For 9 crystals of four elements, the mean nearest-neighbour distance and density were calculated with PBEsol in VASP and are given in the table. Unlike the other values, the mean atomic mass is obtained from the formula alone.

```
crystal     structure  mean nearest-neighbour distance (Å)  density (g/cm³)  mean atomic mass (u)
Pb6Te3Se2S       Pmm2                                 3.06            8.236                 151.3
GaAgTeS          P3m1                                 2.67            6.791                  84.3
W2MoSi5Ge        I4mm                                 2.60            9.177                  75.2
Zr2Sn2SeS7         Cm                                 2.53            4.279                  60.3
ScTaInC          P3m1                                 2.41            8.988                  88.2
SrLa2Sn3O9      P-3m1                                 2.20            6.632                  57.7
Mg3ZnSO3         Amm2                                 2.16            3.994                  27.3
GaB6Sb2As5        R3m                                 2.11            5.568                  53.8
AlGaPN            R3m                                 2.06            3.905                  35.4
```

The density ranges from 3.905 g/cm³ for AlGaPN to 9.177 g/cm³ for W2MoSi5Ge. Crystals with a higher density tend to have a higher mean atomic mass as well. An exception is W2MoSi5Ge: its density is higher than that of Pb6Te3Se2S (9.177 g/cm³ against 8.236 g/cm³), yet its mean atomic mass is lower (75.2 u against 151.3 u). A volume per atom of 30.510 Å³ is found for Pb6Te3Se2S, compared with 13.604 Å³ for W2MoSi5Ge. This difference outweighs the higher mean atomic mass of Pb6Te3Se2S, and so Pb6Te3Se2S is the less dense of the two.

No statement on whether these crystals can be made is implied by the calculations. Some of them have not been made and exist only on paper.